For each of 8 crystals that contain selenium, the table gives the net spin moment per atom and density, computed with rev-vdW-DF2 using the VASP 6.6.1 code.

```
crystal    structure  net moment per atom (μB)  density (g/cm³)
VReTe2Se2      P-6m2                      0.14            7.878
CoBi2Se4        R-3m                      0.14            7.758
VWSe2S2        P-6m2                      0.14            6.676
VTeSe          P-3m1                      0.29            6.264
Zr2HfVSe8       P3m1                      0.09            6.100
VCuTeSe         Pmm2                      0.00            6.003
CrSe2          Fd-3m                      0.73            5.734
VSn2SeS5        P3m1                      0.11            4.486
```

The net spin moment per atom and the density show no clear relation to each other here. No crystal in the table has a density above that of VReTe2Se2, which comes to 7.878 g/cm³, and none falls below that of VSn2SeS5, at 4.486 g/cm³.